For this sheet I ran PBEsol calculations in FLEUR on 12 films with (100) faces. The table gives the resulting surface energy, density of states near the Fermi level and maximum atomic spin moment.

| crystal | crystal structure | film | surface energy (J/m²) | DOS within 0.2 eV of the Fermi level (states/eV per atom) | max. spin moment of an atom (μB) |
|---|---|---|---|---|---|
| MnGaNi2(100) | I4/mmm | 7.5 Å | 2.14 | 0.75 | 3.68 |
| CoCu(100) | C2/m | 16.2 Å | 2.08 | 0.90 | 1.65 |
| Fe2PdPt(100) | I4/mmm | 3.8 Å | 2.24 | 0.95 | 3.06 |
| Fe2Co(100) | Fmmm | 7.0 Å | 2.97 | 1.00 | 2.90 |
| VPd3(100) | I4/mmm | 7.6 Å | 2.23 | 1.00 | 1.22 |
| FeNi(100) | Pmmn | 7.5 Å | 2.71 | 1.07 | 2.91 |
| Co4Ni(100) | C2/m | 10.6 Å | 2.87 | 1.13 | 1.85 |
| Fe2Ni5(100) | C2/m | 5.0 Å | 2.67 | 1.21 | 2.75 |
| CoNi2(100) | C2/m | 18.0 Å | 2.50 | 1.29 | 1.83 |
| Ni4Pd(100) | C2/m | 10.8 Å | 2.31 | 1.68 | 0.80 |
| Ni2Pd(100) | Immm | 6.5 Å | 2.30 | 1.80 | 0.86 |
| Ni3Pd(100) | Pmmn | 8.3 Å | 2.00 | 1.95 | 0.77 |

In most cases, the crystal with the higher density of states near the Fermi level has the smaller maximum atomic spin moment. I note an exception in FeNi(100) and CoCu(100): FeNi(100) has the higher density of states near the Fermi level (1.07 states/eV per atom, against 0.90 states/eV per atom for CoCu(100)), while its maximum atomic spin moment of 2.91 μB is larger than the 1.65 μB of CoCu(100).